The table lists the change in volume per atom, distance to the site's neighbours and density of states near the Fermi level of 9 point defects in crystals that contain selenium, calculated with r2SCAN+rVV10 in the unnamed code.

| crystal | crystal structure | defect | change in volume (%) | mean distance to neighbours (Å) | DOS within 0.4 eV of the Fermi level (states/eV per atom) |
|---|---|---|---|---|---|
| NbWSe4 | P-6m2 | Ta-doped, cell of 24 atoms | 0.1 | 2.58 | 0.36 |
| V2Se | P4/nmm | Te-doped, cell of 24 atoms | 2.6 | 2.74 | 0.76 |
| Ti4Te3Se3S2 | P3m1 | 6.25% Sb | 1.3 | 2.74 | 0.48 |
| TaSn2Se4S2 | P3m1 | N-doped, cell of 36 atoms | -0.4 | 2.04 | 0.24 |
| PdSe2 | Pa-3 | As-doped, cell of 24 atoms | -0.5 | 2.51 | 0.52 |
| In2Ni3Se2 | R-3m | Pt-doped, cell of 28 atoms | 1.5 | 2.42 | 0.47 |
| NbW3Se8 | P-6m2 | I-doped, cell of 36 atoms | 0.8 | 2.80 | 0.27 |
| TaSnSe4 | P-3m1 | Bi-doped, cell of 24 atoms | 4.6 | 2.82 | 0.21 |
| Rh3Se8 | R-3 | Ga-doped, cell of 33 atoms | 1.1 | 2.59 | 0.35 |

Knowing the density of states near the Fermi level of a crystal in this table says little about its distance to the site's neighbours.